Mean nearest-neighbour distance and density of crystals that contain indium

In this section I turn to 9 crystals that contain indium. Their mean nearest-neighbour distance and density, as listed below, come from calculations with PBE that I carried out in GPAW 26.7.0. The column of mean atomic masses stands apart from the others: its values follow from the composition alone.

| crystal | mean nearest-neighbour distance (Å) | density (g/cm³) | mean atomic mass (u) |
|---|---|---|---|
| Al3InO6 (Pm) | 1.8535 | 4.345 | 29.2 |
| AlGa3In2As6 (P3m1) | 2.5205 | 4.923 | 76.3 |
| In3Te4 (Fd-3m) | 2.9326 | 5.752 | 122.1 |
| AlInBi2 (R3m) | 2.8265 | 6.380 | 139.9 |
| In5Bi3 (R3m) | 3.1689 | 8.155 | 150.1 |
| InCu2Ag (P-6m2) | 2.5705 | 7.843 | 87.4 |
| InNi2Sb (Pmn2_1) | 2.5566 | 8.600 | 88.5 |
| In3BP4 (P-43m) | 2.2536 | 4.543 | 59.9 |
| MgInSn2 (Heusler) | 3.2335 | 6.006 | 94.1 |

I find that mean atomic mass and density tend to rise together: where the mean atomic mass is higher, the density is usually higher as well. Consider In3Te4 and InCu2Ag. The mean atomic mass is 122.1 u for In3Te4 and 87.4 u for InCu2Ag, so In3Te4 has the higher mean atomic mass. Its density, however, is lower: 5.752 g/cm³, as against 7.843 g/cm³. The lower density of In3Te4 compared with InCu2Ag comes entirely from the space its atoms occupy. Its volume per atom is 35.3 Å³, whereas that of InCu2Ag is 18.5 Å³, and this outweighs the heavier atoms of In3Te4. The mean density is 5.216 g/cm³ for the 3 crystals that contain aluminium and 6.816 g/cm³ for all the others.